The table lists the lattice parameter a and density of 10 crystals of space group P-6m2 that contain selenium, calculated with PBE+D3(BJ) in the unnamed code.

| crystal | a (Å) | density (g/cm³) |
|---|---|---|
| NaGaTeSe | 4.1534 | 4.188 |
| InSe | 4.0363 | 5.491 |
| MoSnSe2S2 | 3.3127 | 5.843 |
| W2TeSe3 | 3.3313 | 9.701 |
| Nb2Se3S | 3.3976 | 6.098 |
| TaWSe4 | 3.3614 | 9.206 |
| TaSeS | 3.3599 | 8.026 |
| GaTlSeS | 3.8549 | 6.162 |
| TaNbW2Se4S4 | 3.2903 | 7.803 |
| Ga4Te3Se | 4.0094 | 5.368 |

The density tended to be lower where the lattice parameter a was larger, with some exceptions. An exception was TaWSe4, whose lattice parameter a of 3.3614 Å exceeded the 3.3127 Å of MoSnSe2S2, while its density of 9.206 g/cm³ was higher than the 5.843 g/cm³ of MoSnSe2S2. A mean density of 8.903 g/cm³ was found for the 3 crystals that contain tungsten, against 5.882 g/cm³ for the others. The density ranged from 4.188 g/cm³ for NaGaTeSe to 9.701 g/cm³ for W2TeSe3. Although the lattice parameter a of MoSnSe2S2 (3.3127 Å) was close to that of W2TeSe3 (3.3313 Å), the density differed markedly, at 5.843 g/cm³ against 9.701 g/cm³.